This table covers 11 crystals of space group Cm. For each of them it gives the Poisson's ratio, longitudinal speed of sound, transverse speed of sound and density. The values come from SevenNet-l3i5 calculations run in SevenNet.

```
crystal       Poisson's ratio  longitudinal speed of sound (km/s)  transverse speed of sound (km/s)  density (g/cm³)
Ni2Pt3Ir5              0.3319                                4.29                               2.2            19.29
MgZn2Cd2HgO6           0.3868                                4.62                               2.0             6.34
ZnSiO3                 0.2964                                5.02                               2.7             4.37
AlGa4SbAsP3            0.2750                                5.07                               2.8             4.31
CoNiRu2                0.3643                                5.42                               2.5            10.76
MgZn6CdO8              0.3666                                5.65                               2.6             5.28
InPN2O                 0.3349                                5.75                               2.9             4.59
AlGaIn6N8              0.3121                                5.88                               3.1             6.32
Al4As3P                0.2999                                5.89                               3.2             3.32
Si5Ge2SnC4             0.2819                                6.45                               3.6             4.30
MgZnSi2O6              0.3619                                7.37                               3.4             4.09
```

Sorted by transverse speed of sound, the table starts with MgZn2Cd2HgO6 at 2.0 km/s. It ends with Si5Ge2SnC4 at 3.6 km/s. Where the transverse speed of sound is higher, the longitudinal speed of sound is mostly higher too. ZnSiO3 does not fit this pattern when set beside CoNiRu2. Its transverse speed of sound is higher, 2.7 km/s against 2.5 km/s. Its longitudinal speed of sound is lower, 5.02 km/s against 5.42 km/s. A further counterexample is AlGa4SbAsP3 compared with MgZn6CdO8. The transverse speed of sound of AlGa4SbAsP3 is 2.8 km/s. The transverse speed of sound of MgZn6CdO8 is 2.6 km/s. Even so, the longitudinal speed of sound of AlGa4SbAsP3 is lower: 5.07 km/s for AlGa4SbAsP3 against 5.65 km/s for MgZn6CdO8. The 3 crystals that contain silicon have a mean transverse speed of sound of 3.2 km/s. The others have a mean of 2.7 km/s.